The table below lists the formation energy and mean nearest-neighbour distance of 13 crystals of three elements, all calculated with PBEsol in Quantum ESPRESSO.

```
crystal,structure,formation energy (eV/atom),mean nearest-neighbour distance (Å)
BaHgP,P6_3/mmc,-0.61,2.8953
V2NiO6,C2/m,-2.00,1.7229
SnSiO4,R3m,-2.05,1.7104
TaNbCo6,P-6m2,-0.22,2.4481
CsCuO2,Cmcm,-1.07,2.0921
Sc5RuN6,P-3m1,-1.71,2.1986
CrIn6O12,R-3,-1.55,1.9800
CaNbO3,cubic perovskite,-2.83,2.1563
FePt6Si,P4/mmm,-0.29,2.7227
ZrAlNi2,P6_3/mmc,-0.63,2.4958
LaCu2Si,R-3m,-0.42,2.5518
Al3NiRu2,Cmmm,-0.70,2.5200
TiNbO4,R-3m,-2.70,2.0979
```

The formation energy ranges from -2.83 eV/atom for CaNbO3 up to -0.22 eV/atom for TaNbCo6. On the whole, the formation energy rises along with the mean nearest-neighbour distance: where the mean nearest-neighbour distance is larger, the formation energy is usually higher too. Not every pair follows the trend. Compare BaHgP and TaNbCo6: the mean nearest-neighbour distance is 2.8953 Å for BaHgP and 2.4481 Å for TaNbCo6, while the formation energy is -0.61 eV/atom and -0.22 eV/atom, so here the formation energy is lower for the crystal whose mean nearest-neighbour distance is larger. With mean nearest-neighbour distances of 2.0921 Å and 2.0979 Å, CsCuO2 and TiNbO4 are practically alike in this respect, but their formation energies of -1.07 eV/atom and -2.70 eV/atom are clearly apart.